All linear thermal expansion coefficient at 300 K and entropy at 298 K values for the 15 crystals that contain oxygen below were calculated in VASP at the r2SCAN level.

| crystal | linear thermal expansion at 300 K (×10⁻⁶/K) | entropy at 298 K (J/(K·mol of atoms)) |
|---|---|---|
| BaO (rock salt) | 14.45 | 35.9 |
| Zr3HfO8 (I-42m) | 12.21 | 19.2 |
| MgHgO2 (R-3m) | 10.47 | 22.6 |
| CaHgO2 (R-3m) | 8.31 | 27.0 |
| Ga2O3 (R-3c) | 6.49 | 16.0 |
| CdSO4 (Cmcm) | 5.84 | 20.4 |
| VAlO4 (Cmcm) | 5.50 | 13.6 |
| AlInO3 (R3c) | 5.36 | 15.4 |
| ScAlO3 (R3c) | 5.23 | 13.2 |
| MgO (P4_2/mnm) | 4.70 | 14.5 |
| BeO (P4_2/mnm) | 4.52 | 7.2 |
| SiO2 (Pa-3) | 4.46 | 8.0 |
| Si2GeSnO8 (Cmmm) | 4.37 | 11.8 |
| Si3GeO8 (Cmmm) | 4.17 | 9.0 |
| TiO2 (C2/m) | 3.33 | 16.4 |

In general, a larger linear thermal expansion coefficient at 300 K goes along with a higher entropy at 298 K in this set. ScAlO3 and TiO2 go against this: ScAlO3 has the larger linear thermal expansion coefficient at 300 K of the two (5.23 ×10⁻⁶/K against 3.33 ×10⁻⁶/K), yet its entropy at 298 K is lower (13.2 J/(K·mol of atoms) against 16.4 J/(K·mol of atoms)). The linear thermal expansion coefficient at 300 K ranges from 3.33 ×10⁻⁶/K for TiO2 up to 14.45 ×10⁻⁶/K for BaO.